### How crystals of space group C2 compare in minimum direct gaps

The minimum direct gaps shown for these 13 crystals of space group C2 are calculated values, obtained with PBEsol in VASP. The structures themselves come from an earlier relaxation with PBE. Unlike the other columns, the mean atomic mass comes straight from the formula rather than from the calculations.

| crystal | mean atomic mass (u) | minimum direct gap (eV) |
|---|---|---|
| Ga3In2N5 | 51 | 0.481 |
| Zr3Hf3Ge2O16 | 50 | 4.197 |
| Ti2GeO6 | 29 | 3.719 |
| LaYTa2O8 | 60 | 4.156 |
| Hf2GeO6 | 58 | 4.424 |
| YSc4AlN6 | 32 | 0.971 |
| Zr3Hf3Ti2O16 | 48 | 3.372 |
| SiO2 | 20 | 5.666 |
| Zr2GeO6 | 39 | 4.603 |
| Sc4AlGaN6 | 30 | 1.439 |
| LaYNb2O8 | 45 | 3.720 |
| LuYTa2O8 | 63 | 4.193 |
| YScTa2O8 | 52 | 3.873 |

Across the table, minimum direct gaps run from 0.481 eV for Ga3In2N5 to 5.666 eV for SiO2. In this table, mean atomic mass and minimum direct gap show no clear relation. Compare Ga3In2N5 and YScTa2O8: nearly equal in mean atomic mass (51 u and 52 u), they differ clearly in minimum direct gap (0.481 eV and 3.873 eV). No simple trend in minimum direct gap appears down the group: Ti2GeO6 3.719 eV, Zr2GeO6 4.603 eV, Hf2GeO6 4.424 eV.